# Calculated Poisson's ratio and shear modulus of crystals of four elements

For 16 crystals of four elements, the table gives the Poisson's ratio and shear modulus as we calculate them with SevenNet-0+D3(BJ), using SevenNet.

| crystal | structure | Poisson's ratio | shear modulus (GPa) |
|---|---|---|---|
| Sr2HfSnO6 | C2/m | 0.300 | 70.9 |
| TaPbSbO6 | F-43m | 0.354 | 60.5 |
| MgZrTiO5 | Cmc2_1 | 0.332 | 56.9 |
| Mg2CdSnO4 | Pm | 0.322 | 39.1 |
| ScGa2InO6 | Cm | 0.365 | 34.9 |
| Rb2KNb3O9 | P3m1 | 0.389 | 27.2 |
| YIn2Cu3O6 | C2/m | 0.420 | 21.3 |
| ZrHf2Se4S2 | Cm | 0.259 | 21.2 |
| RbKSn2O3 | R-3m | 0.211 | 16.2 |
| GaInSeS2 | Cmc2_1 | 0.293 | 15.6 |
| Ga6In2Se5S3 | P3m1 | 0.295 | 14.6 |
| Ga3In5Se5S3 | Pm | 0.317 | 13.9 |
| SrLi3GaTe4 | P-43m | 0.322 | 10.1 |
| Sb2SeSI2 | Pmc2_1 | 0.326 | 8.1 |
| CsSnI2Br | Imma | 0.309 | 8.0 |
| CsRbPtI6 | F-43m | 0.361 | 4.0 |

In this table, Poisson's ratio and shear modulus show no clear relation. The 8 crystals that contain oxygen have a mean shear modulus of 40.9 GPa, the others one of 11.9 GPa.